Results for crystals of space group P2_13: bulk moduli

We calculated the bulk moduli of 6 crystals of space group P2_13 with LDA in the unnamed code and give the results in the table. Unlike the other columns, the mean atomic mass comes from the formula, not from the calculations.

```
crystal,mean atomic mass (u),bulk modulus (GPa)
SiRh,65.50,259
NiSi,43.39,213
CoGe,65.78,197
AlPd,66.70,178
MgPt,109.69,137
PdAsSe,86.77,123
```

The bulk modulus ranges from 123 GPa for PdAsSe up to 259 GPa for SiRh. The bulk modulus and the mean atomic mass tend to run against each other. A higher bulk modulus usually comes with a lower mean atomic mass. Compare SiRh and NiSi: the bulk modulus is 259 GPa for SiRh and 213 GPa for NiSi, while the mean atomic mass is 65.50 u and 43.39 u. So here the higher bulk modulus goes with the higher mean atomic mass.